For 8 crystals of space group Pm that contain sulfur, the lattice parameter b and lattice parameter a given in the table were obtained from PET-OMAD-S+D3(BJ) calculations performed with UPET 0.3.1.

```
crystal	b (Å)	a (Å)
ZnCdSeS	3.98	6.98
ZnCd3TeSe2S	4.21	6.89
Mg3Zn2Cd3S8	3.95	6.87
Mg3Zn4CdS8	3.86	6.72
MgZn2CdS4	3.87	6.69
Mg3Zn5S8	3.82	6.63
WMo3Se4S4	3.17	5.49
W4Se3S5	3.16	5.48
```

Among the crystals in the table, ZnCdSeS has the largest lattice parameter a (6.98 Å), whereas W4Se3S5 has the smallest (5.48 Å). In general, a larger lattice parameter a goes along with a larger lattice parameter b in this set. For ZnCdSeS and ZnCd3TeSe2S the tendency does not hold. With 6.98 Å, the lattice parameter a of ZnCdSeS is larger than the 6.89 Å of ZnCd3TeSe2S, yet its lattice parameter b, 3.98 Å, is smaller than 4.21 Å.

Some of these crystals exist only on paper, and calculations of this kind cannot show whether all of them can be made.